This table holds the calculated lattice parameter c and formation energy of 7 crystals of space group P4/mmm that contain selenium. The calculations were done in SIESTA at the vdW-DF-cx level.

| crystal | c (Å) | formation energy (eV/atom) |
|---|---|---|
| TiPbSeO2 | 5.125 | -1.80 |
| MgSnTeSe | 6.102 | -0.71 |
| RbSr3AsSe2 | 6.106 | -1.44 |
| SnPbTeSe | 6.267 | -0.43 |
| HgSnTeSe | 6.148 | -0.34 |
| CdSnTeSe | 6.104 | -0.39 |
| GeSnTeSe | 6.081 | -0.30 |

The largest lattice parameter c in the table belongs to SnPbTeSe, with 6.267 Å, and the smallest to TiPbSeO2, with 5.125 Å. If you sort the crystals by lattice parameter c, the formation energy does not rise or fall in any clear pattern. Although RbSr3AsSe2 and HgSnTeSe are close in lattice parameter c, at 6.106 Å and 6.148 Å, their formation energy is quite different (-1.44 eV/atom and -0.34 eV/atom).